This table gives calculated densities of states near the Fermi level for 13 crystals of three elements. The method is PBE, and the program is VASP. Before these calculations, all structures were relaxed with a different method, PBEsol. No calculation enters the mean atomic mass, which is fixed by the formula of each crystal.

| crystal | mean atomic mass (u) | DOS within 0.2 eV of the Fermi level (states/eV per atom) |
|---|---|---|
| WMoGe (I-4m2) | 117.47 | 0.73 |
| Pt2SiGe (P4mm) | 122.72 | 0.16 |
| Pd4Pt2Si3 (Amm2) | 100.01 | 0.19 |
| Li2AlAg (F-43m) | 37.18 | 0.32 |
| LaRhSi3 (I4mm) | 65.22 | 0.35 |
| TaNbC2 (P4/mmm) | 74.47 | 0.33 |
| Fe4Co3Pd (P4/mmm) | 63.32 | 0.69 |
| Ti4CN (I-4m2) | 36.25 | 0.53 |
| TiWGe (P-62m) | 101.45 | 0.87 |
| TiWO4 (Imm2) | 49.28 | 0.29 |
| Cu3Pd3Si2 (Pmmm) | 70.76 | 0.53 |
| NiIrSi2 (Pmm2) | 76.77 | 0.28 |
| Ta2SiC (R-3m) | 100.50 | 0.64 |

For these crystals, the density of states near the Fermi level and the mean atomic mass appear unrelated. For the density of states near the Fermi level, the mean is 0.63 states/eV per atom over the 3 crystals that contain tungsten and 0.40 states/eV per atom over all others. Of all entries, TiWGe shows the highest density of states near the Fermi level and Pt2SiGe the lowest density of states near the Fermi level.